### Films that contain iridium compared by work function and density of states near the Fermi level

For 8 films that contain iridium, the following table gives the work function and density of states near the Fermi level. All values were calculated with RPBE, using GPAW. Before these calculations, the structures were relaxed with PBE.

\begin{tabular}{lrrrr}
\hline
crystal & crystal structure & film & work function (eV) & DOS within 0.2 eV of the Fermi level (states/eV per atom) \\
\hline
IrO2(110) & rutile & 9.6 Å & 5.962 & 0.704 \\
NiIrSi2(100) & Pmn2\_1 & 7.0 Å & 4.746 & 0.512 \\
NiPdIr(0001) & – & 13 Å, Pd at the surface & 4.883 & 1.450 \\
Al9Ir2(001) & P2\_1/c & 4.4 Å & 4.300 & 0.498 \\
Ni2PtIrSi4(010) & – & 12 Å, Pt at the surface & 4.499 & 0.419 \\
NiIr2(0001) & – & 13 Å, Ir at the surface & 5.380 & 1.476 \\
NiRhIr(0001) & – & 13 Å, Rh at the surface & 4.987 & 1.470 \\
IrSn4(110) & Ccce & 5.6 Å & 4.115 & 0.542 \\
\hline
\end{tabular}

No crystal in the table exceeds NiIr2(0001) in density of states near the Fermi level, which reaches 1.476 states/eV per atom there, and none falls below Ni2PtIrSi4(010), at 0.419 states/eV per atom. As a rule, though not always, the crystals whose work function is larger are also those whose density of states near the Fermi level is higher.

An exception is IrO2(110): its work function is larger than that of NiRhIr(0001) (5.962 eV against 4.987 eV), yet its density of states near the Fermi level is lower (0.704 states/eV per atom against 1.470 states/eV per atom). Ni2PtIrSi4(010) and IrSn4(110) also run against the tendency. Although the work function of Ni2PtIrSi4(010) is larger (4.499 eV, compared with 4.115 eV for IrSn4(110)), its density of states near the Fermi level is lower, at 0.419 states/eV per atom as opposed to 0.542 states/eV per atom. The 5 crystals that contain nickel have a mean density of states near the Fermi level of 1.065 states/eV per atom, the others one of 0.581 states/eV per atom.